## Calculation record: densities of states near the Fermi level of crystals of four elements

Listed below are 11 crystals of four elements with their densities of states near the Fermi level, calculated in GPAW 26.7.0 at the WC level. Structural relaxation was done in advance, with r2SCAN. The mean atomic mass is taken from the formula, not calculated. Not all of these crystals are necessarily possible to make. Calculations of this type cannot decide that, and some exist only on paper.

| crystal | mean atomic mass (u) | DOS within 0.2 eV of the Fermi level (states/eV per atom) |
|---|---|---|
| TiTaCo5Ru (Pmm2) | 78.07 | 1.2 |
| TaNbCo5Ru (Pmm2) | 83.70 | 1.0 |
| Hf2TaVSi4 (Pmmm) | 87.65 | 0.5 |
| Cs2TeBrF6 (Fm-3m) | 58.73 | 0.4 |
| Rb2TeBrF6 (Fm-3m) | 49.24 | 0.4 |
| CdHg2SnTe4 (Pmmm) | 142.84 | 0.4 |
| K2TeBrF6 (Fm-3m) | 39.97 | 0.4 |
| TiRuBi2O6 (C2/m) | 66.29 | 0.3 |
| NiPt3Si3Ge (Pm) | 100.10 | 0.3 |
| Ba2CdGeO5 (Pmm2) | 59.97 | 0.2 |
| Bi2AsSeCl (I-4m2) | 121.46 | 0.1 |

In this set, the mean atomic mass does not follow the density of states near the Fermi level in any clear way. The 3 crystals that contain tantalum have a mean density of states near the Fermi level of 0.9 states/eV per atom, the others a mean of 0.3 states/eV per atom.